These are calculated values, not measured ones: work function, band gap and mean nearest-neighbour distance for 9 films that contain aluminium, computed with r2SCAN+D3(BJ)-ATM using the unnamed code.

\begin{tabular}{lrrrrr}
\hline
crystal & crystal structure & film & work function (eV) & band gap (eV) & mean nearest-neighbour distance (Å) \\
\hline
MgAl2In3(10-10) & – & 10 Å, Al at the surface & 4.0 & 0.00 & 2.79 \\
Al3Pt2(10-10) & P-3m1 & 7.3 Å & 4.7 & 0.00 & 2.46 \\
HfAl(11-20) & WC type & 10.7 Å & 3.3 & 0.00 & 2.85 \\
TiAl2Ag(110) & P4/mmm & 10.2 Å & 4.4 & 0.00 & 2.76 \\
AlCu8(100) & I4/mmm & 7.6 Å & 4.5 & 0.00 & 2.47 \\
AlB2(10-11) & P6/mmm & 6.1 Å & 4.6 & 0.00 & 1.88 \\
ThLuAl6(11-20) & P-6m2 & 9.4 Å & 3.8 & 0.00 & 2.79 \\
TiAl2(100) & Cmmm & 7.8 Å & 4.2 & 0.00 & 2.74 \\
Al2Cu(010) & Cmcm & 11.7 Å & 4.5 & 0.00 & 2.62 \\
\hline
\end{tabular}

The work function and the mean nearest-neighbour distance tend to move in opposite directions in this table. The trend breaks for Al3Pt2(10-10) and AlB2(10-11). Although Al3Pt2(10-10) has the larger work function of the two (4.7 eV and 4.6 eV), its mean nearest-neighbour distance is larger, at 2.46 Å against 1.88 Å.